Results for volume per atom, density and band gap of crystals of space group Pmmn

This table contains 18 crystals of space group Pmmn. Their volume per atom, density and band gap were computed in the unnamed plane-wave code with r2SCAN+rVV10. The mean atomic mass is included for reference and follows from the formula rather than from the calculations.

\begin{tabular}{lrrrr}
\hline
crystal & mean atomic mass (u) & volume per atom (Å³) & density (g/cm³) & band gap (eV) \\
\hline
ZrHfO4 & 55.6 & 11.09 & 8.3 & 4.77 \\
Ta2O5 & 63.1 & 13.74 & 7.6 & 2.83 \\
Nb2O5 & 38.0 & 13.93 & 4.5 & 2.71 \\
HfTiO4 & 48.4 & 10.36 & 7.8 & 2.70 \\
HfBrN & 90.8 & 21.00 & 7.2 & 2.51 \\
V2O5 & 26.0 & 12.33 & 3.5 & 2.05 \\
CaCo2O4 & 31.7 & 10.55 & 5.0 & 1.77 \\
CrClO & 34.5 & 15.73 & 3.6 & 1.55 \\
MgCo2O4 & 29.5 & 9.39 & 5.2 & 1.45 \\
CdCo2O4 & 42.0 & 10.45 & 6.7 & 1.20 \\
CrSBr & 54.7 & 22.21 & 4.1 & 0.91 \\
Nb2S5 & 49.4 & 27.69 & 3.0 & 0.86 \\
VClO & 34.1 & 16.33 & 3.5 & 0.18 \\
Ni3Mo & 68.0 & 11.44 & 9.9 & 0.00 \\
NiSi & 43.4 & 11.25 & 6.4 & 0.00 \\
VNi4Mo & 63.6 & 11.46 & 9.2 & 0.00 \\
HfNbO4 & 55.9 & 10.73 & 8.7 & 0.00 \\
TiTaC2 & 63.2 & 10.60 & 9.9 & 0.00 \\
\hline
\end{tabular}

The band gap is seen to rise at every step of the series V2O5 2.05 eV, Nb2O5 2.71 eV, Ta2O5 2.83 eV, in which a single element is replaced by the next one down its group. No consistent trend of the band gap with the mean atomic mass could be identified in the table. The mean atomic mass is nearly the same for Ta2O5 (63.1 u) and TiTaC2 (63.2 u), but the band gap differs clearly: 2.83 eV against 0.00 eV.